Calculations with r2SCAN in VASP 6.6.1 supply the volume per atom, transverse speed of sound, density and elastic constant C13 of 12 crystals that contain strontium, which the following table sets side by side.

| crystal | volume per atom (Å³) | transverse speed of sound (km/s) | density (g/cm³) | C13 (GPa) |
|---|---|---|---|---|
| SrAgO2 (P4/mmm) | 14.856 | 2.904 | 6.4 | 29.1 |
| Sr2InSbO6 (P4/mmm) | 13.735 | 3.539 | 6.1 | 71.7 |
| SrCd2P2 (P-3m1) | 24.024 | 2.692 | 5.2 | 32.3 |
| SrCaS2 (P4/mmm) | 25.549 | 3.509 | 3.1 | 20.7 |
| SrMg2Bi2 (P-3m1) | 32.247 | 2.120 | 5.7 | 19.0 |
| SrAlSiH (P3m1) | 19.131 | 3.783 | 3.1 | 22.4 |
| K5Sr2P3 (I4/mmm) | 33.591 | 2.419 | 2.3 | 11.9 |
| SrCuO2 (P4/mmm) | 13.236 | 3.547 | 5.7 | 48.2 |
| SrAs2O6 (P-31m) | 12.510 | 3.687 | 4.9 | 59.4 |
| SrNi2O6 (P-31m) | 12.232 | 2.903 | 4.5 | 77.8 |
| SrPb2 (CdI2 type) | 35.094 | 1.410 | 7.9 | 23.9 |
| Sr2Ti2O5 (P4/mmm) | 13.086 | 4.159 | 4.9 | 75.0 |

The highest transverse speed of sound belongs to Sr2Ti2O5 (4.159 km/s) and the lowest to SrPb2 (1.410 km/s). Where the transverse speed of sound is higher, the volume per atom tends to be smaller. Compare SrAlSiH with SrNi2O6. The transverse speed of sound is higher for SrAlSiH, 3.783 km/s against 2.903 km/s, and still the volume per atom of SrAlSiH is larger: 19.131 Å³ against 12.232 Å³. The mean transverse speed of sound reaches 3.457 km/s in the 6 crystals that contain oxygen and 2.655 km/s in the remaining crystals. Similar transverse speeds of sound do not guarantee similar volumes per atom. Sr2InSbO6 has 3.539 km/s and 13.735 Å³, while SrCaS2 has 3.509 km/s and 25.549 Å³.